The table lists lattice parameter c, formation energy, density and volume per atom for 10 crystals of space group R3m that contain nitrogen. All values were calculated with PBE+D3 in GPAW 26.7.0.

```
crystal,c (Å),formation energy (eV/atom),density (g/cm³),volume per atom (Å³)
ZnGeN2,15.913,-0.07,5.843,11.795
GaBPN,16.070,-0.46,4.322,12.056
AlBPN,15.925,-0.79,2.982,11.524
InBPN,16.950,-0.21,5.103,13.880
MgSiN2,15.929,-0.88,3.056,10.922
MgSnN2,16.889,-0.31,5.002,14.193
CdSiN2,17.218,-0.13,5.706,12.261
MgGeN2,16.286,-0.44,4.273,12.139
ZnSiN2,15.602,-0.51,4.750,10.616
ZnSnN2,16.526,0.08,6.396,13.767
```

- Formation energy and density go together, as a rule. A higher formation energy mostly comes with a higher density.
- One exception is MgGeN2. Its formation energy is higher than that of ZnSiN2, −0.44 eV/atom against −0.51 eV/atom. Yet its density is lower, 4.273 g/cm³ against 4.750 g/cm³.
- Replacing one element by the next in its group gives ZnSiN2 4.750 g/cm³, ZnGeN2 5.843 g/cm³, ZnSnN2 6.396 g/cm³. The density increases each time.